## Fermi velocity, maximum atomic spin moment and degree of spin polarisation near the Fermi level for a set of crystals that contain cobalt

Calculations with PBE in SIESTA provided the Fermi velocity, maximum atomic spin moment and degree of spin polarisation near the Fermi level of the 8 crystals that contain cobalt in the table. Atomic positions and cell parameters were taken from earlier relaxations with PBEsol. The mean atomic mass in the table is determined by the composition alone and is not an output of the calculations.

```
crystal      structure  mean atomic mass (u)  mean Fermi velocity (×10⁵ m/s)  max. spin moment of an atom (μB)  degree of spin polarisation (%)
CoRu3             Imm2                    91                            3.96                               0.6                             4.86
AlCoNiRh         I-4m2                    62                            2.60                               1.3                            50.06
Co2PtIr          I-4m2                   126                            2.67                               1.5                             6.26
CoAgIr            Imm2                   120                            3.17                               1.6                             8.88
CoNi2Pt           P2/m                    93                            2.62                               1.7                            71.29
CoNiPt2          I-4m2                   127                            3.00                               1.9                            59.36
CoCuPt    half-Heusler                   106                            2.23                               1.9                            75.70
CdCoO2            R-3m                    51                            0.96                               2.6                            98.49
```

Crystals with a larger maximum atomic spin moment tend to have a higher degree of spin polarisation near the Fermi level, although not without exception. Compared with AlCoNiRh, Co2PtIr has a larger maximum atomic spin moment (1.5 μB against 1.3 μB) and nevertheless a lower degree of spin polarisation near the Fermi level (6.26 % against 50.06 %). CdCoO2 has the largest maximum atomic spin moment of all entries, 2.6 μB, while CoRu3 has the smallest maximum atomic spin moment, 0.6 μB.